Crystals that contain sulfur and their mean nearest-neighbour distance and minimum direct gap

Each of the 11 crystals that contain sulfur below appears with its mean nearest-neighbour distance and minimum direct gap, computed with PBE in VASP.

```
crystal     structure  mean nearest-neighbour distance (Å)  minimum direct gap (eV)
Pb4TeSeS2        P2/m                               3.0505                      0.4
AgGaS2            R3m                               2.4564                      0.9
MgPb4Se2S3         Cm                               2.8190                      1.1
MgPb2SeS2        Imm2                               2.7802                      1.1
RbHf2AlS5O       Amm2                               2.3127                      1.3
TiP2S6           Fdd2                               2.0775                      1.5
Mg3CdTe3S        Pmm2                               2.6635                      1.5
AuSbS2           C2/c                               2.3824                      1.5
Zn7CdS8          P3m1                               2.3690                      1.9
NaGaP2S7           C2                               2.1773                      2.0
CsKH4SO5           Cm                               1.4933                      4.3
```

Across the table, minimum direct gap and mean nearest-neighbour distance tend to move in opposite directions: where the minimum direct gap is larger, the mean nearest-neighbour distance is mostly smaller. Compared with RbHf2AlS5O, Mg3CdTe3S has the larger minimum direct gap (1.5 eV against 1.3 eV), but its mean nearest-neighbour distance, 2.6635 Å, is larger than the 2.3127 Å of RbHf2AlS5O.

A further exception is found for Zn7CdS8 and TiP2S6: Zn7CdS8 has the larger minimum direct gap (1.9 eV against 1.5 eV), yet its mean nearest-neighbour distance is larger, at 2.3690 Å compared with 2.0775 Å for TiP2S6. Among these crystals, the largest mean nearest-neighbour distance belongs to Pb4TeSeS2, at 3.0505 Å, and the smallest to CsKH4SO5, at 1.4933 Å.